## Mean nearest-neighbour distance and effective electron mass of crystals that contain selenium

We calculate the mean nearest-neighbour distance and effective electron mass of 7 crystals that contain selenium with r2SCAN, running VASP, and collect the results in this table. The formula alone fixes the mean atomic mass, so this column is not a calculated result.

| crystal | structure | mean nearest-neighbour distance (Å) | mean atomic mass (u) | electron mass (mₑ) |
|---|---|---|---|---|
| Mg3Se2S | P-3m1 | 2.68 | 43.8 | 0.32 |
| NaLiSe2 | P-6m2 | 2.66 | 47.0 | 0.31 |
| ScAgSe2 | P2_12_12_1 | 2.70 | 77.7 | 1.47 |
| Zn6Te3Se2S | P3m1 | 2.49 | 80.4 | 0.14 |
| Zn5Te4Se | R3m | 2.59 | 91.6 | 0.14 |
| Cd6TeSe5 | Cm | 2.67 | 99.7 | 0.09 |
| In2Ag2TeSe3 | C2 | 2.65 | 101.2 | 0.06 |

Crystals with a higher mean atomic mass mostly have a smaller effective electron mass. Compare ScAgSe2 with Mg3Se2S: ScAgSe2 has a higher mean atomic mass (77.7 u against 43.8 u), and still its effective electron mass is larger (1.47 mₑ against 0.32 mₑ).